Point defects in crystals that contain germanium: outward shift of the neighbours and maximum shift of a host atom

The table below lists outward shift of the neighbours and maximum shift of a host atom for 14 point defects in crystals that contain germanium, all calculated with PBEsol in the unnamed plane-wave code.

| crystal | crystal structure | defect | mean outward shift of neighbours (Å) | max. shift of a host atom (Å) |
|---|---|---|---|---|
| Ge3Sn | P6_3mc | Ge vacancy (next to 3 Ge and 1 Sn), cell of 31 atoms | −0.51 | 1.89 |
| Si9Ge | R3m | Si vacancy (site 5 of 9), cell of 39 atoms | −0.15 | 0.51 |
| CdGeAs2 | I-42d | Cd vacancy, cell of 31 atoms | −0.35 | 0.38 |
| Si2GeN4 | Pm | Si vacancy (site 2 of 4), cell of 41 atoms | 0.12 | 0.24 |
| ZrHfGe2O8 | I-4 | Ge vacancy (site 1 of 2), cell of 23 atoms | 0.18 | 0.20 |
| HfGeO4 | I4_1/a | Hf-on-Ge antisite, cell of 24 atoms | 0.17 | 0.18 |
| YNbGe2O8 | I-4 | Nb-on-Ge antisite (site 2 of 2), cell of 24 atoms | 0.09 | 0.18 |
| NiPdSiGe | Pm | Ni vacancy (site 2 of 2), cell of 31 atoms | −0.05 | 0.16 |
| GeSnBi4Te4Se4 | – | Sn-on-Bi antisite (site 2 of 4), sheet, cell of 28 atoms | −0.01 | 0.15 |
| GeSn4Te5 | R-3m | Sn-on-Te antisite (site 2 of 3), cell of 30 atoms | −0.13 | 0.14 |
| IrGeP | Pmn2_1 | Ge-on-P antisite, cell of 24 atoms | 0.09 | 0.11 |
| GeBi2Te4 | – | Te-on-Bi antisite, sheet, cell of 28 atoms | 0.00 | 0.11 |
| Ta2W2Si7Ge | Cm | Si vacancy (site 3 of 7), cell of 35 atoms | −0.01 | 0.10 |
| Ni8Ge | I4/mmm | Ni vacancy (next to 2 Ge and 10 Ni), cell of 26 atoms | −0.03 | 0.05 |

In this table, maximum shift of a host atom and outward shift of the neighbours don't appear to be related in any clear way.